Computed effective electron mass, minimum direct gap and effective hole mass for crystals that contain germanium

The table below lists the effective electron mass, minimum direct gap and effective hole mass of 7 crystals that contain germanium, calculated with optB88-vdW in VASP. All structures had first been relaxed with a separate method, PBE. The formula alone determines the mean atomic mass, so that column is not a result of the calculations.

\begin{tabular}{lrrrrr}
\hline
crystal & structure & electron mass (mₑ) & minimum direct gap (eV) & mean atomic mass (u) & hole mass (mₑ) \\
\hline
Ti2Pt2SiGe & R3m & 0.55 & 1.2 & 97.8 & 0.7 \\
SiGe & R3m & 0.26 & 0.7 & 50.4 & 0.2 \\
SiGePbO6 & P2 & 0.64 & 1.5 & 44.9 & 3.1 \\
Ti2Ge3SnO9 & P4/mmm & 0.31 & 2.2 & 38.4 & 1.4 \\
ZrGe3O8 & P-4m2 & 0.37 & 2.5 & 36.4 & 2.9 \\
MgGeO3 & C2/m & 0.35 & 2.8 & 29.0 & 3.0 \\
SiGeO4 & I4\_1md & 0.33 & 2.8 & 27.5 & 1.3 \\
\hline
\end{tabular}

Averaged over the 4 crystals that contain silicon, the minimum direct gap is 1.5 eV. The remaining crystals average 2.5 eV. Where the mean atomic mass is higher, the minimum direct gap is usually smaller. Not every pair follows this. For Ti2Pt2SiGe and SiGe the mean atomic mass is 97.8 u and 50.4 u, and the minimum direct gap is 1.2 eV and 0.7 eV, so Ti2Pt2SiGe has the higher mean atomic mass but the larger minimum direct gap.